The following table gives calculated values of minimum direct gap, electron affinity and ionisation energy for 9 films with (11-20) faces. All values were obtained with revPBE in GPAW. The structures used here are those obtained from a previous relaxation with PBEsol.

| crystal | crystal structure | film | minimum direct gap (eV) | electron affinity (eV) | ionisation energy (eV) |
|---|---|---|---|---|---|
| BN(11-20) | wurtzite | 12.7 Å | 4.4 | 2.5 | 6.6 |
| ZnCdTeSe(11-20) | P3m1 | 4.3 Å | 2.8 | 2.8 | 5.6 |
| AlN(11-20) | wurtzite | 4.7 Å | 2.2 | 3.1 | 5.2 |
| In2AsP(11-20) | P3m1 | 4.2 Å | 2.0 | 3.3 | 5.2 |
| Al2GaP3(11-20) | P3m1 | 7.7 Å | 1.6 | 4.1 | 5.5 |
| Si2GeSn(11-20) | R3m | 8.2 Å, H-capped | 1.3 | 3.3 | 4.5 |
| ZnSnTeC(11-20) | R3m | 7.6 Å | 0.7 | 4.2 | 4.7 |
| VInC2(11-20) | R3m | 10.2 Å | 0.5 | 3.7 | 4.0 |
| MgCd2AsP(11-20) | P3m1 | 6.3 Å | 0.3 | 4.6 | 4.8 |

Within this set, the largest minimum direct gap belongs to BN(11-20) (4.4 eV), while the smallest minimum direct gap is found for MgCd2AsP(11-20) (0.3 eV). As a rule, though with some exceptions, the crystals with a larger minimum direct gap are those with a smaller electron affinity. Al2GaP3(11-20) departs from this trend. Its minimum direct gap is larger than that of Si2GeSn(11-20) (1.6 eV against 1.3 eV), yet its electron affinity is larger (4.1 eV against 3.3 eV).